**Density of states near the Fermi level and maximum atomic spin moment of point defects in crystals that contain sulfur**

The table lists density of states near the Fermi level and maximum atomic spin moment for 9 point defects in crystals that contain sulfur. All values are calculated with PBEsol in SIESTA 5.4.2.

| crystal | crystal structure | defect | DOS within 0.4 eV of the Fermi level (states/eV per atom) | max. spin moment of an atom (μB) |
|---|---|---|---|---|
| InAgS2 | P3m1 | Ti-doped, cell of 36 atoms | 0.236 | 0.121 |
| BaNiS2 | P4/nmm | 12.5% Al | 0.519 | 0.243 |
| VWS4 | – | V vacancy, sheet, cell of 35 atoms | 0.469 | 0.434 |
| VS2 | – | Hf-doped, sheet, cell of 36 atoms | 0.540 | 0.563 |
| In2Ni3S2 | R-3m | Ni-on-In antisite (6-fold site), cell of 28 atoms | 0.600 | 0.806 |
| TlNi2S2 | I4/mmm | Fe-doped, cell of 25 atoms | 0.870 | 2.001 |
| Ga2FeS4 | – | Cu-doped, sheet, cell of 28 atoms | 0.486 | 2.992 |
| FeCu2GeS4 | I-42m | Ga-doped, cell of 32 atoms | 0.366 | 3.234 |
| In2FeS4 | spinel | Br-doped, cell of 28 atoms | 0.413 | 3.240 |

Density of states near the Fermi level ranges from 0.236 states/eV per atom for Ti-doped InAgS2 to 0.870 states/eV per atom for Fe-doped TlNi2S2. In this table, density of states near the Fermi level does not follow maximum atomic spin moment in any clear way. The 3 crystals that contain nickel have a mean density of states near the Fermi level of 0.663 states/eV per atom, the others 0.418 states/eV per atom.